### Crystals of space group Immm that contain carbon: calculated lattice parameter a and lattice parameter b

The values in this table were calculated, not taken from elsewhere: lattice parameter a and lattice parameter b for 9 crystals of space group Immm that contain carbon, from PBE runs in SIESTA 5.4.2.

\begin{tabular}{lrr}
\hline
crystal & a (Å) & b (Å) \\
\hline
Hf2TaC3 & 3.24 & 4.588 \\
Zn3FeC4 & 3.53 & 4.336 \\
LiC & 3.62 & 4.855 \\
Ti2VC3 & 3.02 & 4.275 \\
ZrHf2C3 & 3.31 & 4.676 \\
Nb3V2CN4 & 3.05 & 4.324 \\
Ti2Nb3CN4 & 3.08 & 4.366 \\
Zr3CN2 & 3.28 & 4.637 \\
Hf2Nb3CN4 & 3.18 & 4.458 \\
\hline
\end{tabular}

Crystals with a larger lattice parameter a mostly had a larger lattice parameter b as well. Zn3FeC4 and Hf2TaC3 did not fit this. The lattice parameter a of Zn3FeC4 was larger (3.53 Å against 3.24 Å), but its lattice parameter b was smaller, 4.336 Å against 4.588 Å. I split the table into the 3 crystals that contain niobium and the remainder. The mean lattice parameter b was 4.383 Å for the first group and 4.561 Å for the second. LiC had the largest lattice parameter b in the table (4.855 Å), and Ti2VC3 had the smallest lattice parameter b (4.275 Å).